For 7 crystals of space group P3m1 that contain nitrogen, the Fermi velocity and lattice parameter a were calculated with revPBE using GPAW 26.7.0, and the table gives the results.

```
crystal  mean Fermi velocity (×10⁵ m/s)  a (Å)
TaMoCN                            3.128  2.972
TaVN                              4.445  3.028
TiTaCN                            4.073  3.044
TaMoN                             5.251  3.105
TaNbN                             6.160  3.130
HfTaCN                            4.758  3.138
ZrTaCN                            4.895  3.149
```

ZrTaCN has the largest lattice parameter a, 3.149 Å, while TaMoCN has the smallest, 2.972 Å. The lattice parameter a and the Fermi velocity mostly rise together across the table. HfTaCN and TaMoN run against this tendency: HfTaCN has the larger lattice parameter a (3.138 Å against 3.105 Å), yet its Fermi velocity is lower, 4.758 ×10⁵ m/s against 5.251 ×10⁵ m/s.